### Crystals of three elements and their calculated densities of states near the Fermi level

For 11 crystals of three elements, the table reports densities of states near the Fermi level as obtained from calculations with LAK. These calculations were carried out in VASP 6.6.1. The geometries used here come from an earlier relaxation with PBE+D3(BJ). Unlike the other columns, the mean atomic mass comes from the formula alone.

<table>
<tr><th>crystal</th><th>mean atomic mass (u)</th><th>DOS within 0.2 eV of the Fermi level (states/eV per atom)</th></tr>
<tr><td>In2BiSb (P4mm)</td><td>140.1</td><td>0.203</td></tr>
<tr><td>PtTeSe (P3m1)</td><td>133.9</td><td>0.261</td></tr>
<tr><td>Zn2BiBr (P3m1)</td><td>104.9</td><td>0.165</td></tr>
<tr><td>Zn2SbBr (P3m1)</td><td>83.1</td><td>0.129</td></tr>
<tr><td>TiTeS (P-3m1)</td><td>69.2</td><td>0.289</td></tr>
<tr><td>ReMoS4 (R3m)</td><td>68.4</td><td>0.617</td></tr>
<tr><td>AlB3Sb4 (Imm2)</td><td>68.3</td><td>0.242</td></tr>
<tr><td>VPtS4 (P2/m)</td><td>62.4</td><td>0.396</td></tr>
<tr><td>TaPC2 (P6_3mc)</td><td>59.0</td><td>0.582</td></tr>
<tr><td>NbMoS4 (R3m)</td><td>52.8</td><td>0.410</td></tr>
<tr><td>LiMo3S6 (P-3m1)</td><td>48.7</td><td>0.523</td></tr>
</table>

Of the crystals listed, ReMoS4 has the highest density of states near the Fermi level, at 0.617 states/eV per atom. The lowest density of states near the Fermi level belongs to Zn2SbBr, at 0.129 states/eV per atom. The data show a tendency for the density of states near the Fermi level and the mean atomic mass to move in opposite directions. A crystal with a higher density of states near the Fermi level mostly has a lower mean atomic mass. ReMoS4 runs against this tendency when compared with NbMoS4. Its density of states near the Fermi level is higher, with 0.617 states/eV per atom as opposed to 0.410 states/eV per atom. Its mean atomic mass, however, is higher, with 68.4 u as opposed to 52.8 u.